# Crystals that contain iron: formation energy and volume per atom

The table below lists the formation energy and volume per atom of 10 crystals that contain iron. All values were calculated with SevenNet-l3i5 in SevenNet 0.13.0.

```
crystal,structure,formation energy (eV/atom),volume per atom (Å³)
TiFe2Sn,Heusler,-0.327,13.761
FeCo5,P-3m1,0.071,10.598
TlFeCo2,Heusler,0.325,13.826
FeCoB2,Pmc2_1,-0.411,7.861
Fe3Si,Fm-3m,-0.387,10.991
NbFe3,Fm-3m,-0.111,12.938
FeCo2Si,Heusler,-0.405,11.147
TaFeS4,Cmmm,-0.552,17.589
FeB,Cmcm,-0.420,7.986
Fe7Co,Fm-3m,-0.041,11.601
```

Comparing the formation energy with the volume per atom does not show a clear pattern in this table.